### Summary of maximum shift of a host atom and density of states near the Fermi level in point defects in crystals that contain niobium

Using VASP 6.6.1 with PBEsol, we computed the maximum shift of a host atom and density of states near the Fermi level of 10 point defects in crystals that contain niobium. The table summarizes the results.

```
crystal    crystal structure                                             defect  max. shift of a host atom (Å)  DOS within 0.4 eV of the Fermi level (states/eV per atom)
Ba2NbFeO6             P4/mmm                  Ar interstitial, cell of 31 atoms                           0.76                                                       0.21
NbSi2                 P6_222                Si-on-Nb antisite, cell of 27 atoms                           0.29                                                       0.33
Nb3Sn                  Pm-3n                       Nb vacancy, cell of 31 atoms                           0.06                                                       1.06
NbW3                    Cmmm                 W-on-Nb antisite, cell of 36 atoms                           0.02                                                       0.45
Nb2MoSi6                C222                       Mo vacancy, cell of 35 atoms                           0.13                                                       0.33
NbB2                  P6/mmm                       Nb vacancy, cell of 23 atoms                           0.04                                                       0.24
Nb2N                   P-31m                  Nb interstitial, cell of 28 atoms                           0.42                                                       0.50
HfNb3N4                P-6m2                   O interstitial, cell of 33 atoms                           0.11                                                       0.28
TiTa2NbC4                R3m  Ti-on-Ta antisite (site 2 of 2), cell of 32 atoms                           0.02                                                       0.33
Nb3C2I                 P-3m1   I-on-Nb antisite (6-fold site), cell of 24 atoms                           0.09                                                       0.51
```

No clear link between maximum shift of a host atom and density of states near the Fermi level appears in these data. In this set, the density of states near the Fermi level is highest for the Nb vacancy in Nb3Sn (1.06 states/eV per atom) and lowest for the Ar interstitial in Ba2NbFeO6 (0.21 states/eV per atom).